Computed formation energy, density and mean nearest-neighbour distance for crystals of two elements

We calculated the formation energy, density and mean nearest-neighbour distance of 15 crystals of two elements with PET-OMAD-S, running the calculations in UPET 0.3.1. The table gathers the results. The mean atomic mass was not calculated in the usual sense. You can get it from the formula alone.

```
crystal	formation energy (eV/atom)	density (g/cm³)	mean atomic mass (u)	mean nearest-neighbour distance (Å)
Si5Ge (P3m1)	0.006	2.89	35.51	2.3573
Li3Ag (P6_3/mmc)	-0.118	3.23	32.17	2.7784
Mg3Sb2 (P-3m1)	-0.384	4.09	63.29	2.8719
Al2Cu (Cmmm)	-0.071	4.61	39.17	2.6683
CdSe (zinc blende)	-0.565	5.65	95.69	2.6344
Sn3C (Pm)	0.521	6.26	92.04	2.3274
MgNb3 (Fm-3m)	0.240	7.08	75.76	2.8470
Bi2S3 (R-3m)	0.150	7.26	102.83	2.7292
HgSe (zinc blende)	-0.201	8.05	139.78	2.6557
WSi2 (P6/mmm)	0.253	9.71	80.00	2.5093
W2Si3 (Fmmm)	0.197	10.47	90.39	2.5457
HfIn (Pnma)	-0.061	11.14	146.66	2.8312
Ta5C6 (P6_3/mcm)	-0.219	12.66	88.80	2.1859
WMo2 (P-3m1)	-0.003	13.45	125.25	2.7163
W4Mo (Fmmm)	-0.001	17.66	166.26	2.7250
```

The formation energy and the mean nearest-neighbour distance do not follow each other in any clear way across these crystals. Start by finding the ends of the range. Mg3Sb2 has the largest mean nearest-neighbour distance in the table, 2.8719 Å, and Ta5C6 has the smallest mean nearest-neighbour distance, 2.1859 Å.